Point defects in crystals that contain iron, with density of states near the Fermi level and maximum atomic spin moment

The table lists density of states near the Fermi level and maximum atomic spin moment for 9 point defects in crystals that contain iron. All values were calculated with PBE in CP2K.

```
crystal    crystal structure                                           defect  DOS within 0.4 eV of the Fermi level (states/eV per atom)  max. spin moment of an atom (μB)
FeNiSb2S2                 Pm                     Fe vacancy, cell of 23 atoms                                                       0.52                             0.000
ZrNbFe4                F-43m              Nb-on-Fe antisite, cell of 24 atoms                                                       1.08                             1.887
LiFeAs                P4/nmm                       Sn-doped, cell of 24 atoms                                                       0.56                             1.967
LuFe2            cubic Laves                                           25% Sc                                                       0.88                             1.969
Fe3N                  P6_322                 C interstitial, cell of 25 atoms                                                       0.83                             2.223
Fe3Sn               P6_3/mmc                                           25% Zn                                                       0.68                             2.466
Fe                    I4/mmm  12.5% Ni, +3% biaxial strain in the (001) plane                                                       0.84                             2.690
FeNiPt                  P3m1   25% Co, −1% biaxial strain in the (0001) plane                                                       0.91                             3.030
Ba2NbFeO6             P4/mmm                                          16.7% F                                                       0.23                             3.714
```

The maximum atomic spin moment ranges from 0.000 μB for the Fe vacancy in FeNiSb2S2 to 3.714 μB for Ba2NbFeO6 with 16.7% F. The density of states near the Fermi level and the maximum atomic spin moment appear unrelated here.